The values below are calculated with rev-vdW-DF2 in VASP and cover the volume per atom, formation energy and density of 10 crystals of space group Pm.

| crystal | volume per atom (Å³) | formation energy (eV/atom) | density (g/cm³) |
|---|---|---|---|
| Ta3WTe7Se | 25.643 | -0.290 | 9.167 |
| Nb2W2Te7Se | 25.393 | -0.310 | 8.314 |
| WMo3Te6S2 | 23.610 | -0.381 | 7.628 |
| HfNb3Si4 | 15.855 | -0.599 | 7.456 |
| WSiBi2O8 | 15.218 | -1.973 | 6.891 |
| Mo4Se5S3 | 19.549 | -0.813 | 6.192 |
| Sn4Te2Se3S2O | 25.282 | -0.388 | 5.731 |
| Ge2Sn2Se3S | 24.918 | -0.379 | 5.428 |
| Ti2WMoS8 | 18.215 | -1.152 | 4.801 |
| MgGeO2 | 14.571 | -1.922 | 3.674 |

- The data show a broad trend in which the volume per atom is larger where the formation energy is higher.
- WMo3Te6S2 departs from this trend: its formation energy is higher than that of Sn4Te2Se3S2O (-0.381 eV/atom against -0.388 eV/atom), yet its volume per atom is smaller (23.610 Å³ against 25.282 Å³).
- Separating the 4 crystals that contain tellurium from the rest gives mean values of volume per atom of 24.982 Å³ and 18.054 Å³, respectively.
- The largest volume per atom belongs to Ta3WTe7Se, with 25.643 Å³. At the other end, the volume per atom of MgGeO2 is smallest, with 14.571 Å³.